Mean nearest-neighbour distance and density for a set of crystals of space group C2/m

For 11 crystals of space group C2/m we calculated the mean nearest-neighbour distance and density with PET-MAD-S 1.6+D3(BJ), running UPET 0.3.1, and the results are summarised below. Unlike the other columns, the mean atomic mass comes straight from the formula rather than from the calculations.

| crystal | mean nearest-neighbour distance (Å) | density (g/cm³) | mean atomic mass (u) |
|---|---|---|---|
| BiSbTe3 | 3.0105 | 7.0 | 143 |
| ScAuCl4 | 2.5210 | 4.3 | 64 |
| Ba3Cd2As4 | 2.8815 | 5.9 | 104 |
| Mg2CdO3 | 2.1162 | 5.5 | 35 |
| AlCl3 | 2.3244 | 2.5 | 33 |
| GeSn3Se8 | 2.6414 | 5.8 | 88 |
| AsPTe3 | 2.7700 | 6.0 | 98 |
| ScAuBr4 | 2.6784 | 5.5 | 94 |
| YScN2 | 2.2787 | 5.2 | 40 |
| ScAuI4 | 2.9031 | 6.1 | 125 |
| CaV2O6 | 1.7713 | 3.2 | 26 |

Of these crystals, BiSbTe3 has the highest density, at 7.0 g/cm³, whilst AlCl3 has the lowest density, at 2.5 g/cm³. The mean atomic mass generally follows the density: where one is higher, the other is usually higher.

The tendency does not hold for Mg2CdO3 against ScAuCl4: the density is higher for Mg2CdO3 (5.5 g/cm³ against 4.3 g/cm³), whereas its mean atomic mass is lower (35 u against 64 u). More room per atom explains it: ScAuCl4 has 24.9 Å³ and Mg2CdO3 only 10.5 Å³, so ScAuCl4 is less dense in spite of its heavier atoms. In ScAuCl4 4.3 g/cm³, ScAuBr4 5.5 g/cm³, ScAuI4 6.1 g/cm³, where one element moves down its group, the density goes up at every step.